**Crystals of space group I4/mmm: calculated effective hole mass and minimum direct gap**

This memo reports the effective hole mass and minimum direct gap of 20 crystals of space group I4/mmm. All values were calculated with PBEsol using VASP.

```
crystal,hole mass (mₑ),minimum direct gap (eV)
CsAuBr3,0.137,0.4
Ca4Sb2O,0.253,1.1
Ca5Te4O,0.323,1.0
Ca8Sb4H2O,0.352,0.8
Sr8Sb4H2O,0.430,0.9
K5Ba2Sb3,0.542,0.6
Zr4TiO10,0.665,1.5
Lu2ZnO4,0.699,2.8
Ba3La2S6,0.710,2.2
Li3IBr2,0.713,4.5
SrS2,0.804,1.6
Ca2GeO4,1.219,3.7
Sr2SnO4,1.311,3.2
Mg3Br4F2,1.333,3.3
Sr3Ti2O7,1.341,2.2
Ca2ZrO4,1.365,3.3
Sr4Ti3O10,1.425,2.1
Sr2ZrO4,1.458,3.3
K2SrNb2O7,1.883,1.9
NaLi4F5,2.215,7.8
```

In general, crystals with a larger effective hole mass also have a larger minimum direct gap, although the relation is not strict. The tendency is not followed by K2SrNb2O7 and Li3IBr2. Here K2SrNb2O7 has the larger effective hole mass, 1.883 mₑ compared with 0.713 mₑ, while its minimum direct gap of 1.9 eV is smaller than the value of 4.5 eV for Li3IBr2. The largest minimum direct gap in the table belongs to NaLi4F5 (7.8 eV). The smallest belongs to CsAuBr3 (0.4 eV). The 4 crystals that contain antimony have a mean minimum direct gap of 0.9 eV, compared with 2.8 eV for the remaining crystals.